**Table of crystals that contain magnesium with electronic permittivity, static permittivity and density**

The numbers below are calculated, not measured: electronic permittivity, static permittivity and density for 7 crystals that contain magnesium, obtained with AM05 in VASP.

| crystal | structure | electronic relative permittivity | static relative permittivity | density (g/cm³) |
|---|---|---|---|---|
| K2MgH4 | I4/mmm | 3.237 | 7.99 | 1.6 |
| MgS | zinc blende | 4.040 | 6.66 | 2.1 |
| MgTiO3 | P4mm | 4.083 | 13.01 | 3.2 |
| MgS | rock salt | 5.449 | 14.84 | 2.7 |
| MgTe | wurtzite | 5.459 | 7.91 | 3.7 |
| MgS | NiAs type | 5.484 | 13.60 | 2.7 |
| Mg3ZnTe4 | P-43m | 6.184 | 8.73 | 4.2 |

Of all the entries, K2MgH4 has the lowest density (1.6 g/cm³), while Mg3ZnTe4 has the highest (4.2 g/cm³). Looking down the columns, crystals with a higher electronic permittivity usually also show a higher density. Compare MgS (NiAs type) with MgTiO3. Although MgS (NiAs type) has the higher electronic permittivity, 5.484 against 4.083, its density of 2.7 g/cm³ is lower than that of MgTiO3, 3.2 g/cm³.